## Calculated Poisson's ratio and density for crystals of space group Cm that contain nitrogen

This table holds the Poisson's ratio and density of 17 crystals of space group Cm that contain nitrogen. The numbers come from MACE-MPA-0 calculations run in MACE.

\begin{tabular}{lrr}
\hline
crystal & Poisson's ratio & density (g/cm³) \\
\hline
ZrCrCN & 0.2833 & 6.81 \\
Ta3Nb4VC5N3 & 0.3607 & 9.89 \\
AlGa5N6 & 0.2342 & 5.52 \\
TaNb4VC2N4 & 0.3382 & 8.73 \\
YScAlInN4 & 0.2829 & 5.55 \\
Zr2Hf4C3N3 & 0.2289 & 11.03 \\
Nb4CN3 & 0.3286 & 7.97 \\
Ti5Mo2C3N4 & 0.2646 & 6.29 \\
Nb3V2N5 & 0.3240 & 7.34 \\
B6PN5 & 0.2416 & 3.31 \\
Ta5WN3 & 0.3355 & 15.59 \\
Y2Al3GaN6 & 0.3243 & 4.36 \\
Al2Ga4SbPN4 & 0.2974 & 4.58 \\
Al4As2PN & 0.3440 & 3.34 \\
TiCrCN & 0.2606 & 5.97 \\
AlGa3P2N2 & 0.2948 & 4.31 \\
HfCrCN & 0.2798 & 10.65 \\
\hline
\end{tabular}

Of all crystals in the table, Ta3Nb4VC5N3 has the highest Poisson's ratio (0.3607). Zr2Hf4C3N3 has the lowest Poisson's ratio (0.2289). Density and Poisson's ratio seem unrelated in this set of crystals. Neither follows the other in a clear way. The density of B6PN5 is 3.31 g/cm³. That of Al4As2PN is 3.34 g/cm³, almost the same. Still, their Poisson's ratio values differ clearly: 0.2416 and 0.3440. Going down a group gives this series: TiCrCN 0.2606, ZrCrCN 0.2833, HfCrCN 0.2798. The Poisson's ratio shows no steady rise or fall. Take the 3 crystals that contain tantalum. On average, their Poisson's ratio is 0.3448. The other crystals average 0.2849.

These calculations do not show whether all of these crystals can be made. Some exist only on paper.